The table lists 7 crystals of space group Cmcm with their mean nearest-neighbour distance, formation energy and band gap. Every value comes from my PBE calculations in VASP 6.6.1. Whether all these crystals can be made is not something these calculations reveal, and some of them exist only on paper.

| crystal | mean nearest-neighbour distance (Å) | formation energy (eV/atom) | band gap (eV) |
|---|---|---|---|
| LiH2ClO | 1.4401 | -1.3718 | 5.412 |
| TaInO4 | 1.9059 | -2.2242 | 2.925 |
| Lu3NbO7 | 2.0667 | -3.3780 | 2.826 |
| SrTi2PbO6 | 2.1238 | -2.7319 | 1.531 |
| KZrAgS3 | 2.6172 | -1.1471 | 0.859 |
| CaSi | 2.7680 | -0.5394 | 0.000 |
| HgPdSi2 | 2.5685 | 0.0180 | 0.000 |

I get the highest formation energy for HgPdSi2 (0.0180 eV/atom) and the lowest formation energy for Lu3NbO7 (-3.3780 eV/atom). Where the formation energy is higher, the band gap is mostly smaller. One case that goes against this is LiH2ClO and Lu3NbO7: LiH2ClO has the higher formation energy of the two (-1.3718 eV/atom against -3.3780 eV/atom), yet its band gap of 5.412 eV is larger than the 2.826 eV of Lu3NbO7.